## Distance to the site's neighbours, maximum gap near the Fermi level, change in volume per atom and substitution energy of ruthenium-doped crystals

The distance to the site's neighbours, maximum gap near the Fermi level, change in volume per atom and substitution energy in this table came from PBEsol calculations run in the unnamed code, one for each of the 6 ruthenium-doped crystals.

| crystal | crystal structure | defect | mean distance to neighbours (Å) | max. gap near the Fermi level (eV) | change in volume (%) | substitution energy (eV) |
|---|---|---|---|---|---|---|
| MgTiTa2O8 | P2 | Ru-doped, cell of 24 atoms | 1.9499 | 0.711 | -1.047 | 7.43 |
| GaN | zinc blende | Ru-doped, cell of 32 atoms | 1.9928 | 1.293 | 0.960 | 4.75 |
| LaAlO3 | R-3c | Ru-doped, cell of 40 atoms | 2.0069 | 2.057 | 1.839 | 6.73 |
| InP | zinc blende | Ru-doped, cell of 32 atoms | 2.2584 | 0.404 | -1.917 | 1.58 |
| PbSe | rock salt | Ru-doped, cell of 54 atoms | 2.5573 | 0.225 | -2.069 | 2.72 |
| Zr2AuIrSn2 | R3m | Ru-doped, cell of 24 atoms | 2.7048 | 1.164 | -0.014 | 1.38 |

The largest distance to the site's neighbours in the table belonged to Ru-doped Zr2AuIrSn2 (2.7048 Å), and the smallest distance to the site's neighbours belonged to Ru-doped MgTiTa2O8 (1.9499 Å). On the whole, substitution energy and distance to the site's neighbours pulled in opposite directions here. Where the substitution energy was higher, the distance to the site's neighbours was mostly smaller. Ru-doped LaAlO3 and Ru-doped GaN were among the cases that broke the trend. With 6.73 eV, Ru-doped LaAlO3 had a substitution energy that was higher than the 4.75 eV of Ru-doped GaN, and still its distance to the site's neighbours of 2.0069 Å was larger than the 1.9928 Å of Ru-doped GaN. The defects were neutral, and their energies were for atoms exchanged with the pure elements.